Calculated values of outward shift of the neighbours, defect formation energy and maximum shift of a host atom are given below for 12 point defects in crystals that contain germanium. All were obtained with PET-OMAD-S in UPET.

```
crystal      crystal structure                                                       defect  mean outward shift of neighbours (Å)  defect formation energy (eV)  max. shift of a host atom (Å)
Si4GeC3                  P-43m                                 Si vacancy, cell of 31 atoms                                 -0.44                          1.32                            1.8
Ti4Si3Ge                  Cmmm                   Ti vacancy (site 2 of 5), cell of 31 atoms                                 -0.06                          1.37                            0.2
CaGaGe                P6_3/mmc                  Ca vacancy (next to 6 Ge), cell of 35 atoms                                  0.01                          2.67                            0.0
Ge5Sn3                   P-43m  Sn-on-Ge antisite (next to 1 Ge and 3 Sn), cell of 32 atoms                                  0.13                         -0.02                            0.1
Ge3Sn                    P-4m2           Sn-on-Ge antisite (next to 4 Ge), cell of 32 atoms                                  0.14                         -0.15                            0.1
SiGe4Sn                   P3m1                          Ge-on-Si antisite, cell of 24 atoms                                  0.04                         -0.09                            0.0
Pd2Pt2Si3Ge                 Pm   Pd vacancy (next to 2 Ge, 4 Pt and 4 Si), cell of 31 atoms                                 -0.09                          1.59                            0.3
Al2Ga2PdGe                 R3m           Ga-on-Al antisite (10-fold site), cell of 24 atoms                                  0.01                          0.25                            0.0
Si7Ge2SnC6                  Pm                    C vacancy (site 5 of 6), cell of 31 atoms                                 -0.25                          2.39                            1.3
Si6GeSn                     Pm                                 Sn vacancy, cell of 31 atoms                                 -0.45                          2.29                            0.6
SiGe4                     C2/m            Si-on-Ge antisite (site 4 of 4), cell of 30 atoms                                 -0.04                         -0.01                            0.0
SiGe5Sn2                   R3m           Ge-on-Sn antisite (next to 4 Ge), cell of 32 atoms                                 -0.12                         -0.12                            0.1
```

- For the Sn-on-Ge antisite in Ge3Sn, an outward shift of the neighbours of 0.14 Å is obtained, the largest in the table. The smallest, -0.45 Å, is obtained for the Sn vacancy in Si6GeSn.
- Crystals with a larger outward shift of the neighbours tend to have a smaller maximum shift of a host atom, though not without exceptions.
- An exception is seen for the Sn-on-Ge antisite in Ge5Sn3 and the Si-on-Ge antisite in SiGe4: the Sn-on-Ge antisite in Ge5Sn3 has the larger outward shift of the neighbours of the two (0.13 Å against -0.04 Å), yet its maximum shift of a host atom is larger (0.1 Å against 0.0 Å).

The defects considered are neutral, and the energies refer to atoms exchanged with the pure elements.